### Summary of density, lattice parameter a and formation energy in crystals of space group Pmm2 that contain nitrogen

This table covers 7 crystals of space group Pmm2 that contain nitrogen. Their density, lattice parameter a and formation energy were calculated in MACE 0.3.16 at the MACE-MPA-0 level. Mean atomic mass is set by the formula alone and is not a calculated quantity.

```
crystal    mean atomic mass (u)  density (g/cm³)  a (Å)  formation energy (eV/atom)
BC2N                       12.2             3.40   2.55                       −0.21
GaAl3N4                    25.8             4.18   3.32                       −1.06
LaSc6AlN8                  34.2             4.70   3.21                       −1.64
Sc6AlBiN8                  38.6             5.44   3.19                       −1.40
Hf2SeN                    112.5            11.79   3.14                       −1.08
RuWCN                      77.7            13.14   2.85                        0.14
Ta2CN                      97.0            14.32   2.88                       −0.68
```

On the whole, entries whose lattice parameter a is larger show a lower formation energy. Compare GaAl3N4 and Sc6AlBiN8: GaAl3N4 has the larger lattice parameter a, 3.32 Å against 3.19 Å, yet its formation energy of −1.06 eV/atom is higher than the −1.40 eV/atom found for Sc6AlBiN8. The 3 crystals that contain carbon have a mean lattice parameter a of 2.76 Å, the others 3.21 Å. The largest lattice parameter a in the table belongs to GaAl3N4 (3.32 Å), the smallest to BC2N (2.55 Å).